For each of 6 crystals that contain silicon, the table gives bulk modulus and estimated Vickers hardness. Values are results of non-SCC DFTB calculations carried out with DFTB+ 25.1.

| crystal | structure | bulk modulus (GPa) | estimated Vickers hardness (GPa) |
|---|---|---|---|
| SiC | wurtzite | 195 | 28.22 |
| SiC | P6_3mc | 197 | 28.17 |
| SiC | R3m | 197 | 28.15 |
| SiC | zinc blende | 199 | 28.10 |
| Si3N4 | I-43d | 346 | 22.37 |
| Si3N4 | P6_3/m | 315 | 16.05 |

At the upper end of the estimated Vickers hardness range is SiC (wurtzite) with 28.22 GPa. At the lower end is Si3N4 (P6_3/m) with 16.05 GPa. There is a tendency for the estimated Vickers hardness to be lower in crystals whose bulk modulus is higher, with some exceptions. The tendency does not hold for Si3N4 (I-43d) compared with Si3N4 (P6_3/m). With a higher bulk modulus (346 GPa, against 315 GPa for Si3N4 (P6_3/m)), Si3N4 (I-43d) has a higher estimated Vickers hardness, 22.37 GPa against 16.05 GPa.